For 10 crystals of space group Pmm2 we calculated the minimum optical phonon frequency, lattice thermal conductivity at 300 K and maximum zone-centre phonon frequency without LO shift with PBEsol in the unnamed plane-wave code, and the table collects the results.

| crystal | min. optical phonon at Γ (cm⁻¹) | lattice thermal conductivity at 300 K (W/(m K)) | max. phonon at Γ, no LO shift (cm⁻¹) |
|---|---|---|---|
| CaTi2PbO6 | 81.12 | 3 | 749 |
| SrTi2PbO6 | 61.71 | 3 | 718 |
| BeCdTeSe | 64.20 | 9 | 463 |
| Al3InP4 | 78.54 | 27 | 438 |
| GaIn3P4 | 61.38 | 37 | 350 |
| Ga2In2AsP3 | 54.79 | 26 | 347 |
| Al3InSb4 | 43.56 | 15 | 324 |
| In6Sb5P | 31.94 | 7 | 293 |
| GaIn3As4 | 46.83 | 14 | 241 |
| ZnCdTeSe | 44.74 | 6 | 184 |

As a rough pattern, crystals with a higher maximum zone-centre phonon frequency without LO shift also tend to have a higher minimum optical phonon frequency, though not every pair follows it. One pair that breaks the pattern is SrTi2PbO6 and Al3InP4. The maximum zone-centre phonon frequency without LO shift of SrTi2PbO6 is 718 cm⁻¹ and that of Al3InP4 is 438 cm⁻¹, yet the minimum optical phonon frequency of SrTi2PbO6, 61.71 cm⁻¹, is lower than the 78.54 cm⁻¹ of Al3InP4. Whether all of these crystals can be made is not something these calculations show. Some exist only on paper.